Below are 8 films with (100) faces with their mean nearest-neighbour distance, work function and density of states near the Fermi level. All values were calculated in CP2K 2026.2 at the PBE level.

```
crystal          crystal structure                    film  mean nearest-neighbour distance (Å)  work function (eV)  DOS within 0.2 eV of the Fermi level (states/eV per atom)
RuO2(100)                   rutile                   6.7 Å                                1.931                 5.7                                                        0.7
Pt2Si(100)                  I4/mmm                   6.0 Å                                2.446                 5.1                                                        0.4
CoNiSi2(100)                  P2_1                   8.8 Å                                2.275                 5.0                                                        0.6
TiIrSi2(100)                Pmn2_1                   7.9 Å                                2.451                 4.8                                                        0.6
AlNiPdBi(100)               Pmn2_1                   6.3 Å                                2.520                 4.4                                                        0.6
ZrTiNi2Si4(100)                  –  8 Å, Zr at the surface                                2.411                 4.1                                                        0.4
Zr2TiNbSi4(100)                  –  8 Å, Nb at the surface                                2.516                 3.9                                                        0.7
TaV(100)                      Cmmm                   4.8 Å                                2.585                 3.6                                                        1.0
```

Of all entries, RuO2(100) shows the largest work function (5.7 eV) and TaV(100) the smallest (3.6 eV). There is a general tendency here for a larger mean nearest-neighbour distance to go with a smaller work function. The trend fails for TiIrSi2(100) and ZrTiNi2Si4(100). Although the mean nearest-neighbour distance of TiIrSi2(100) is larger (2.451 Å, against 2.411 Å), its work function is larger, at 4.8 eV against 4.1 eV.